The table lists the c-axis Drude plasma energy, Fermi velocity and basal-plane product of resistivity and mean free path of 9 crystals of two elements. All values were calculated with LDA in SIESTA.

```
crystal            c-axis Drude plasma energy (eV)  mean Fermi velocity (×10⁵ m/s)  basal-plane product of resistivity and mean free path (×10⁻¹⁶ Ω m²)
CuPt2 (CdI2 type)                            6.522                             4.7                                                                 4.86
Al2Cu (CdI2 type)                            6.345                             9.5                                                                 8.76
RhW (P4/mmm)                                 6.924                             7.8                                                                 7.14
ZrF2 (I4/mmm)                                5.355                             2.9                                                                24.39
CuPt (R-3m)                                  5.157                             7.9                                                                 6.50
PdTe2 (CdI2 type)                            5.588                             6.9                                                                11.90
RhIr (R-3m)                                  9.826                             6.4                                                                 3.43
PtIr (R-3m)                                  9.186                             5.1                                                                 4.29
TiH2 (I4/mmm)                                3.333                             2.4                                                                14.60
```

For RhIr, the c-axis Drude plasma energy is 9.826 eV. No other crystal here reaches that. At the other end stands TiH2, with 3.333 eV. Where the basal-plane product of resistivity and mean free path is larger, the c-axis Drude plasma energy is mostly lower. Check Al2Cu and CuPt for yourself. Al2Cu has the larger basal-plane product of resistivity and mean free path (8.76 ×10⁻¹⁶ Ω m², against 6.50 ×10⁻¹⁶ Ω m² for CuPt), yet its c-axis Drude plasma energy (6.345 eV) is higher than that of CuPt (5.157 eV).